Computed substitution energy and maximum gap near the Fermi level of point defects in crystals that contain aluminium

For 8 point defects in crystals that contain aluminium I calculated the substitution energy and maximum gap near the Fermi level with PBEsol, running the calculations in Quantum ESPRESSO. The results are in the table that follows.

| crystal | crystal structure | defect | substitution energy (eV) | max. gap near the Fermi level (eV) |
|---|---|---|---|---|
| Al2O3 | R-3c | Ge-doped, cell of 40 atoms | 6.075 | 3.567 |
| ScZnAlO4 | R3m | Ag-doped, cell of 28 atoms | 4.107 | 2.108 |
| AlGa5N6 | R3 | P-doped, cell of 48 atoms | 2.391 | 1.959 |
| Al2AsP | R3m | Ge-doped, +0.5% biaxial strain in the (0001) plane, cell of 28 atoms | 1.739 | 1.305 |
| AlInP2 | P-4m2 | Sn-doped, cell of 32 atoms | 1.971 | 1.288 |
| YScAl2N4 | R-3m | O-doped, cell of 32 atoms | -2.687 | 0.526 |
| Sc2AlN3 | Immm | Ti-doped, cell of 30 atoms | 0.273 | 0.294 |
| ScAlN2 | P-3m1 | Ga-doped, cell of 48 atoms | 2.301 | 0.266 |

- The largest maximum gap near the Fermi level in the table belongs to Ge-doped Al2O3, at 3.567 eV, and the smallest to Ga-doped ScAlN2, at 0.266 eV.
- A higher substitution energy usually goes with a larger maximum gap near the Fermi level here.
- Ga-doped ScAlN2 and Ge-doped Al2AsP go against this: with 2.301 eV against 1.739 eV, Ga-doped ScAlN2 has the higher substitution energy, while its maximum gap near the Fermi level (0.266 eV) is smaller than that of Ge-doped Al2AsP (1.305 eV).
- The 4 crystals that contain nitrogen have a mean maximum gap near the Fermi level of 0.761 eV, the others one of 2.067 eV.

All defects here are neutral. Their energies refer to atoms exchanged with the pure elements.